# Crystals with the half-Heusler structure compared by maximum atomic spin moment, formation energy, Fermi velocity and mean nearest-neighbour distance

The values below are calculated with PBE in VASP and cover the maximum atomic spin moment, formation energy, Fermi velocity and mean nearest-neighbour distance of 10 crystals with the half-Heusler structure.

```
crystal  max. spin moment of an atom (μB)  formation energy (eV/atom)  mean Fermi velocity (×10⁵ m/s)  mean nearest-neighbour distance (Å)
MnAuSi                               3.86                      0.0439                             9.5                               2.5974
MnAuSn                               3.99                     −0.0596                             8.3                               2.7587
MnPtSb                               3.87                     −0.3646                             7.0                               2.6971
MnPtAs                               3.81                     −0.2878                             6.2                               2.6021
CoCuPt                               1.95                      0.4563                             2.1                               2.4467
TiFeSb                               1.24                     −0.3711                             2.1                               2.5803
PdMoSi                               1.52                      0.2837                             1.9                               2.5641
CeCuBi                               0.82                     −0.3852                             1.0                               2.9290
NdPdBi                               3.06                     −0.8759                             0.9                               2.9806
CePtBi                               0.84                     −0.9295                             0.6                               2.9767
```

The data show a broad trend in which the formation energy is lower where the mean nearest-neighbour distance is larger. Compared with TiFeSb, MnAuSn has a larger mean nearest-neighbour distance (2.7587 Å against 2.5803 Å) but a higher formation energy (−0.0596 eV/atom against −0.3711 eV/atom), contrary to the trend. The largest mean nearest-neighbour distance belongs to NdPdBi, with 2.9806 Å. At the other end, the mean nearest-neighbour distance of CoCuPt is smallest, with 2.4467 Å. Close agreement in mean nearest-neighbour distance, 2.5803 Å for TiFeSb and 2.5641 Å for PdMoSi, comes with a clear difference in formation energy, −0.3711 eV/atom and 0.2837 eV/atom.